### Table of crystals that contain aluminium: volume per atom and maximum zone-centre phonon frequency without LO shift

Calculated volume per atom and maximum zone-centre phonon frequency without LO shift are given for 18 crystals that contain aluminium. The calculations were done with MACE-MPA-0 in MACE 0.3.16. The mean atomic mass is not a result of the calculations. It follows from the formula.

```
crystal              volume per atom (Å³)  max. phonon at Γ, no LO shift (cm⁻¹)  mean atomic mass (u)
NaAlCuS3 (Imm2)                      18.5                                 409.1                 34.95
Al2CoCu (P4/mmm)                     12.3                                 346.3                 44.11
La2AlRuSe6 (P4/mmm)                  23.8                                 322.3                 87.97
AlSiGeO6 (P2)                        16.1                                1028.2                 24.85
Al3Cu2Ru (Fmm2)                      13.9                                 385.3                 51.52
AlInO3 (I4/mcm)                      10.2                                 817.7                 37.96
AlGaIn6S8 (Amm2)                     26.9                                 407.3                 65.13
VAlC2 (P6_3mc)                       11.8                                 654.0                 25.49
Zr6AlSnC2 (Fm-3m)                    18.7                                 409.8                 71.71
Al3Ag (Cu3Au type)                   16.7                                 265.4                 47.20
YAl2InN4 (Pmmm)                      11.6                                 670.6                 39.21
Al3In (Cu3Au type)                   18.8                                 219.0                 48.94
Al2NiPt (P2_1)                       13.6                                 349.9                 76.93
Al8CoCu2Pt (C222)                    14.9                                 330.9                 49.75
TaAlGe2O6 (P4/mmm)                   12.0                                 753.1                 44.92
Al2CuPt3 (P4/mmm)                    14.4                                 304.2                117.12
Al5Ga5As2C6 (P3m1)                   14.1                                 707.4                 39.19
Al3In3P4N2 (P3m1)                    19.8                                 642.5                 48.11
```

At the top of the range in maximum zone-centre phonon frequency without LO shift stands AlSiGeO6, with 1028.2 cm⁻¹. At the bottom stands Al3In, with 219.0 cm⁻¹. On the whole, the maximum zone-centre phonon frequency without LO shift is lower in crystals whose mean atomic mass is higher. The trend is not without exceptions. One exception is Zr6AlSnC2 compared with Al3Ag: Zr6AlSnC2 has the higher mean atomic mass of the two (71.71 u against 47.20 u), yet its maximum zone-centre phonon frequency without LO shift is higher (409.8 cm⁻¹ against 265.4 cm⁻¹).